## Table of mean nearest-neighbour distance, surface energy and work function for films with (10-10) faces

This table lists the mean nearest-neighbour distance, surface energy and work function of 6 films with (10-10) faces, which I calculated with PBEsol in GPAW 26.7.0.

```
crystal          crystal structure    film  mean nearest-neighbour distance (Å)  surface energy (J/m²)  work function (eV)
AuPt(10-10)                   R-3m   4.1 Å                                 2.69                  1.610                 5.6
Hf2S(10-10)               P6_3/mmc   5.8 Å                                 2.52                  2.220                 4.0
Al3NiCu2(10-10)              P-3m1  10.7 Å                                 2.47                  1.552                 4.5
Ta2C(10-10)              CdI2 type  13.4 Å                                 2.15                  3.957                 3.7
MoC(10-10)               NiAs type   7.5 Å                                 2.12                  2.520                 4.7
V2C(10-10)               CdI2 type   9.9 Å                                 1.99                  3.554                 3.3
```

Most crystals with a larger work function come out with a lower surface energy. Against this tendency, the surface energy of AuPt(10-10) (1.610 J/m²) is higher than that of Al3NiCu2(10-10) (1.552 J/m²), although AuPt(10-10) has a larger work function (5.6 eV against 4.5 eV).

In this table Ta2C(10-10) reaches the highest surface energy, 3.957 J/m², while Al3NiCu2(10-10) has the lowest surface energy, 1.552 J/m². The mean surface energy comes to 3.344 J/m² over the 3 crystals that contain carbon, and to 1.794 J/m² over all others.